Calculated densities of states near the Fermi level across crystals of space group P-3m1

For 7 crystals of space group P-3m1, we calculate the densities of states near the Fermi level with LDA, running the calculations in PySCF, and collect the results in the table below. The structures come from an earlier relaxation with PBE+D3(BJ). The mean atomic mass does not come from the calculations. It follows directly from the chemical formula.

```
crystal  mean atomic mass (u)  DOS within 0.2 eV of the Fermi level (states/eV per atom)
HfPtSe4                 114.9                                                      0.152
ZrPtSe4                 100.4                                                      0.182
HfTiSe4                  90.4                                                      0.218
Al2Te3                   87.4                                                      0.351
NbSeS                    68.0                                                      0.874
GeSeS                    61.2                                                      0.221
AlBP2                    24.9                                                      0.296
```

The highest density of states near the Fermi level belongs to NbSeS (0.874 states/eV per atom) and the lowest to HfPtSe4 (0.152 states/eV per atom). Sort the crystals by density of states near the Fermi level, and their mean atomic masses mostly run the other way. With a density of states near the Fermi level of 0.351 states/eV per atom, Al2Te3 outranks GeSeS at 0.221 states/eV per atom. Its mean atomic mass, however, comes out higher: 87.4 u for Al2Te3 against 61.2 u for GeSeS.